Listed below are 10 crystals that contain gold with their mean nearest-neighbour distance and density. All values were computed with LAK using VASP.

```
crystal       structure  mean nearest-neighbour distance (Å)  density (g/cm³)
K3AuO             Pm-3m                                2.840              3.8
Cs3AuGe4           Pmmn                                3.008              4.8
MnAuSb            I-4m2                                2.826              8.9
Ga2Au      antifluorite                                2.692              9.3
MgAu          CsCl type                                2.869             10.1
ZrAu             P4/nmm                                2.914             11.4
Cu3Au3Sn2          R-3m                                2.804             11.8
MgAu2            I4/mmm                                2.846             12.4
VAu              P4/nmm                                2.696             12.6
ThAu               Cmcm                                3.101             13.0
```

No clear relation between density and mean nearest-neighbour distance appears in this table.